The lattice parameter a and minimum optical phonon frequency of crystals of space group P2_13 that contain oxygen

The following data cover 8 crystals of space group P2_13 that contain oxygen. Their lattice parameter a and minimum optical phonon frequency were calculated with PBEsol, using VASP 6.6.1.

```
crystal   a (Å)  min. optical phonon at Γ (cm⁻¹)
ZrSO     5.6800                              138
TiSO     5.3735                              174
NaIO3    6.7793                               69
HfSO     5.6294                              105
NaClO3   6.5543                               69
NaBrO3   6.6727                               69
NaO3F    6.2084                               69
SnSO     5.7282                              103
```

Where the lattice parameter a is larger, the minimum optical phonon frequency is generally lower. The tendency does not hold for ZrSO and HfSO. Here the crystal with the larger lattice parameter a, ZrSO (5.6800 Å against 5.6294 Å), has the higher minimum optical phonon frequency (138 cm⁻¹ against 105 cm⁻¹). Replacing one element by the next in its group lowers the minimum optical phonon frequency each time: TiSO 174 cm⁻¹, ZrSO 138 cm⁻¹, HfSO 105 cm⁻¹.